### Computed shear modulus and formation energy for a set of crystals of space group P-43m

Every value in the table below is a calculated one: VASP was used with PBEsol to obtain the shear modulus and formation energy of 14 crystals of space group P-43m.

```
crystal      shear modulus (GPa)  formation energy (eV/atom)
Cu4BrCl3                    11.2                      -0.394
MgCd3Te4                    13.2                      -0.487
Mg4Ag4SbAs3                 15.8                      -0.230
LiBF4                       16.6                      -2.921
AlGa3Bi4                    21.2                       0.069
In4SbN3                     24.0                       0.282
Si3As4                      41.2                      -0.013
Si7Sn                       52.0                       0.078
Y3ScNi4Bi4                  56.0                      -0.715
Nb3VFe4Sb4                  78.0                      -0.371
ScAl3N4                     79.9                      -1.472
HfTi3Ni4Si4                 98.3                      -0.817
Ga3BN4                     138.2                      -0.623
B4AsP3                     153.1                      -0.322
```

Of all the crystals in the table, B4AsP3 has the highest shear modulus, at 153.1 GPa, and Cu4BrCl3 the lowest shear modulus, at 11.2 GPa. The shear modulus and the formation energy seem to vary independently in this set of crystals, with no clear pattern linking them. The 3 crystals that contain boron have a mean shear modulus of 102.6 GPa, while the rest average 44.6 GPa.